C-axis Drude plasma energy, formation energy and c-axis product of resistivity and mean free path for crystals that contain phosphorus

This page collects calculated c-axis Drude plasma energy, formation energy and c-axis product of resistivity and mean free path for 8 crystals that contain phosphorus. The calculations used r2SCAN as implemented in the unnamed code. The mean atomic mass is not a calculated result. It follows from the formula.

\begin{tabular}{lrrrrr}
\hline
crystal & structure & mean atomic mass (u) & c-axis Drude plasma energy (eV) & formation energy (eV/atom) & c-axis product of resistivity and mean free path (×10⁻¹⁶ Ω m²) \\
\hline
TaVMoP3 & P3m1 & 70 & 2.958 & -0.851 & 26.00 \\
YNi2P2 & I4/mmm & 54 & 4.556 & -1.096 & 12.70 \\
Sc2PC2 & I4/mmm & 29 & 5.462 & -0.595 & 12.66 \\
WP & NiAs type & 107 & 7.253 & -0.346 & 7.14 \\
Nb2AsP & P-6m2 & 73 & 2.537 & -0.946 & 32.28 \\
TaP & WC type & 106 & 2.555 & -1.021 & 37.35 \\
Hf2PC & R3m & 100 & 4.148 & -0.634 & 13.78 \\
Zr2PC & P-3m1 & 56 & 3.359 & -1.096 & 17.83 \\
\hline
\end{tabular}

There is a general tendency for the c-axis Drude plasma energy to be lower in crystals where the c-axis product of resistivity and mean free path is larger. Compare TaP and Nb2AsP: the c-axis product of resistivity and mean free path of TaP is larger (37.35 ×10⁻¹⁶ Ω m² against 32.28 ×10⁻¹⁶ Ω m²), while its c-axis Drude plasma energy of 2.555 eV is higher than the 2.537 eV of Nb2AsP. The c-axis product of resistivity and mean free path is largest for TaP and smallest for WP, with values of 37.35 ×10⁻¹⁶ Ω m² and 7.14 ×10⁻¹⁶ Ω m².